Calculations with PBE+D3(BJ) in GPAW were carried out for 14 crystals of space group Cm, and the resulting band gaps are tabulated below. The calculations were performed on structures previously relaxed with PBE. It should be kept in mind that the mean atomic mass depends only on the formula and is not a computed result.

```
crystal        mean atomic mass (u)  band gap (eV)
AlGaO3                        28.94            2.9
Al2GaP3                       36.10            1.7
AlGa3S6                       42.85            1.1
Al3Ga2InP6                    43.42            1.6
Al4SbAsP2                     45.82            0.8
AlGa5P6                       46.79            1.7
Al6SbAs3P2                    47.53            1.3
Al3GaAs3P                     50.80            1.4
Ga8SbP7                       56.02            0.5
Al5GaIn2As6N2                 56.99            0.0
AlIn5P6                       65.58            0.8
MgZn3Se4                      67.04            1.4
Al2Ga5InAs8                   69.80            0.2
Ga3In3Sb4P2                   91.88            0.0
```

Averaged over the 5 crystals that contain indium, the band gap comes to 0.5 eV, against 1.4 eV for the crystals that do not. The mean atomic mass and the band gap are seen to move in opposite directions in most cases, so that crystals with a higher mean atomic mass tend to show a smaller band gap. The trend does not hold for MgZn3Se4 and Al4SbAsP2: although MgZn3Se4 has the higher mean atomic mass of the two (67.04 u against 45.82 u), its band gap of 1.4 eV is larger than the 0.8 eV of Al4SbAsP2.